The table lists 8 crystals of space group P1 that contain nitrogen with their lattice parameter b and lattice parameter a, calculated with SevenNet-0+D3(BJ) in SevenNet 0.13.0. The mean atomic mass needs no calculation beyond the formula itself.

\begin{tabular}{lrrr}
\hline
crystal & b (Å) & a (Å) & mean atomic mass (u) \\
\hline
Cd4Si3GeN8 & 5.45 & 5.30 & 44.9 \\
Mg4Hf2SiSnN8 & 5.84 & 5.25 & 44.6 \\
Mg4Zr2SiSnN8 & 5.88 & 5.24 & 33.7 \\
Mg4SiGe2SnN8 & 5.57 & 5.19 & 31.3 \\
SiGe3N4O2 & 5.42 & 5.07 & 33.4 \\
Zn4Si3GeN8 & 5.30 & 5.06 & 33.2 \\
Al5Ga3N8 & 5.44 & 5.06 & 28.5 \\
Mg4Si3GeN8 & 5.33 & 5.04 & 22.9 \\
\hline
\end{tabular}

Among these crystals, Mg4Si3GeN8 has the smallest lattice parameter a, 5.04 Å, while that of Cd4Si3GeN8 is largest, 5.30 Å. Comparing any two crystals, the one with the larger lattice parameter a usually has the higher mean atomic mass too. For Mg4SiGe2SnN8 and SiGe3N4O2, the lattice parameter a is 5.19 Å and 5.07 Å, and the mean atomic mass is 31.3 u and 33.4 u. Here the crystal with the larger lattice parameter a has the lower mean atomic mass, against the tendency. With lattice parameters a of 5.25 Å and 5.24 Å, Mg4Hf2SiSnN8 and Mg4Zr2SiSnN8 are almost equal in this respect. Their mean atomic masses, 44.6 u and 33.7 u, are not.